Crystals of four elements: density, minimum optical phonon frequency and volume per atom

Listed here are 15 crystals of four elements together with their density, minimum optical phonon frequency and volume per atom, each obtained from a PBEsol+D3(BJ) calculation in SIESTA.

| crystal | structure | density (g/cm³) | min. optical phonon at Γ (cm⁻¹) | volume per atom (Å³) |
|---|---|---|---|---|
| GaHgSbS | R3m | 6.8 | 33 | 26.06 |
| ZnAlAsSe | R3m | 4.6 | 56 | 22.44 |
| CaMgZn4As4 | P2/m | 5.5 | 58 | 18.94 |
| CdAu2SnS4 | I-42m | 6.8 | -42 | 23.13 |
| BaAlSiH | P3m1 | 4.1 | 158 | 19.63 |
| Cd2HgSeS2 | Cm | 6.3 | 24 | 25.01 |
| Ga4SbAsP2 | R3m | 5.0 | 40 | 22.53 |
| AlGa2SbAs2 | I-4m2 | 5.0 | 55 | 24.42 |
| Ga3AsPN | Imm2 | 5.2 | 68 | 17.46 |
| GaHgSbSe | R3m | 7.1 | 26 | 27.65 |
| CdHgSeS | P3m1 | 6.6 | 20 | 26.54 |
| Al2GaSb2As | P3m1 | 4.6 | 41 | 26.46 |
| InBSbP | R3m | 5.4 | 63 | 21.26 |
| ZnHgAsI | P3m1 | 7.0 | 10 | 27.91 |
| Li2CdSnS4 | I-42m | 3.6 | 68 | 21.42 |

At 158 cm⁻¹, the minimum optical phonon frequency of BaAlSiH is the highest listed, whereas that of CdAu2SnS4, at -42 cm⁻¹, is the lowest. As a rule, though with exceptions, a crystal whose minimum optical phonon frequency is higher has a smaller volume per atom. Among the crystals that break the pattern are GaHgSbSe and CdAu2SnS4, where a higher minimum optical phonon frequency for GaHgSbSe (26 cm⁻¹ against -42 cm⁻¹) goes with a larger volume per atom (27.65 Å³ against 23.13 Å³). Li2CdSnS4 is also an exception when set beside CaMgZn4As4, because its minimum optical phonon frequency of 68 cm⁻¹ is higher than the 58 cm⁻¹ of CaMgZn4As4 while its volume per atom of 21.42 Å³ is larger than the 18.94 Å³ of CaMgZn4As4. The 4 crystals that contain aluminium have a mean minimum optical phonon frequency of 78 cm⁻¹, while the remaining ones average 33 cm⁻¹.

Negative values in the phonon table stand for imaginary frequencies, which show that the structure is not stable in this form.